We calculated the ionisation energy, band gap and electron affinity of 15 films with (110) faces. The method was PBE0@PBE, and the program was GPAW. The results are in the table. Before these calculations, the structures were relaxed with PBEsol.

```json
[
  {"crystal": "GaP(110)", "crystal structure": "zinc blende", "film": "13.5 Å", "ionisation energy (eV)": 6.083, "band gap (eV)": 2.2, "electron affinity (eV)": 3.841},
  {"crystal": "CdSe(110)", "crystal structure": "zinc blende", "film": "8.6 Å", "ionisation energy (eV)": 6.643, "band gap (eV)": 2.9, "electron affinity (eV)": 3.746},
  {"crystal": "GaAgSe2(110)", "crystal structure": "I-42d", "film": "8.4 Å", "ionisation energy (eV)": 6.761, "band gap (eV)": 3.1, "electron affinity (eV)": 3.669},
  {"crystal": "InP(110)", "crystal structure": "zinc blende", "film": "10.4 Å", "ionisation energy (eV)": 5.915, "band gap (eV)": 2.3, "electron affinity (eV)": 3.624},
  {"crystal": "ZnSe2(110)", "crystal structure": "Pa-3", "film": "8.8 Å", "ionisation energy (eV)": 6.159, "band gap (eV)": 2.6, "electron affinity (eV)": 3.605},
  {"crystal": "GaN(110)", "crystal structure": "zinc blende", "film": "9.6 Å", "ionisation energy (eV)": 7.045, "band gap (eV)": 3.5, "electron affinity (eV)": 3.531},
  {"crystal": "ZnSe(110)", "crystal structure": "–", "film": "8 Å, Se at the surface", "ionisation energy (eV)": 6.774, "band gap (eV)": 3.6, "electron affinity (eV)": 3.139},
  {"crystal": "Pb3SeS2(110)", "crystal structure": "I4/mmm", "film": "9.0 Å", "ionisation energy (eV)": 5.017, "band gap (eV)": 2.0, "electron affinity (eV)": 3.041},
  {"crystal": "GaInP2(110)", "crystal structure": "Pmn2_1", "film": "10.7 Å", "ionisation energy (eV)": 5.379, "band gap (eV)": 2.4, "electron affinity (eV)": 2.976},
  {"crystal": "AlN(110)", "crystal structure": "–", "film": "9 Å, Al at the surface", "ionisation energy (eV)": 5.854, "band gap (eV)": 3.0, "electron affinity (eV)": 2.873},
  {"crystal": "MgWO4(110)", "crystal structure": "I4_1/amd", "film": "7.1 Å", "ionisation energy (eV)": 8.791, "band gap (eV)": 6.3, "electron affinity (eV)": 2.512},
  {"crystal": "Si2N2O(110)", "crystal structure": "Cmc2_1", "film": "14.1 Å", "ionisation energy (eV)": 8.111, "band gap (eV)": 6.0, "electron affinity (eV)": 2.084},
  {"crystal": "K2SiF6(110)", "crystal structure": "Fm-3m", "film": "5.7 Å", "ionisation energy (eV)": 10.508, "band gap (eV)": 9.7, "electron affinity (eV)": 0.849},
  {"crystal": "BaZnF4(110)", "crystal structure": "Cmc2_1", "film": "8.0 Å", "ionisation energy (eV)": 8.587, "band gap (eV)": 7.7, "electron affinity (eV)": 0.849},
  {"crystal": "NaC(110)", "crystal structure": "I4_1/acd", "film": "4.7 Å", "ionisation energy (eV)": 5.966, "band gap (eV)": 5.5, "electron affinity (eV)": 0.469}
]
```

K2SiF6(110) had the largest band gap in the table, 9.7 eV. Pb3SeS2(110) had the smallest, 2.0 eV. Ionisation energy and band gap tended to rise together. A higher ionisation energy usually came with a larger band gap.

An exception appeared with GaP(110). Its ionisation energy of 6.083 eV exceeded the 5.854 eV of AlN(110). Its band gap of 2.2 eV was nonetheless smaller than that of AlN(110), which was 3.0 eV. The mean band gap was 2.3 eV for the 3 crystals that contain phosphorus. It was 4.7 eV for all other crystals. Compare InP(110) with NaC(110). Their ionisation energy values were close, 5.915 eV and 5.966 eV. Their band gap values, 2.3 eV and 5.5 eV, were clearly apart.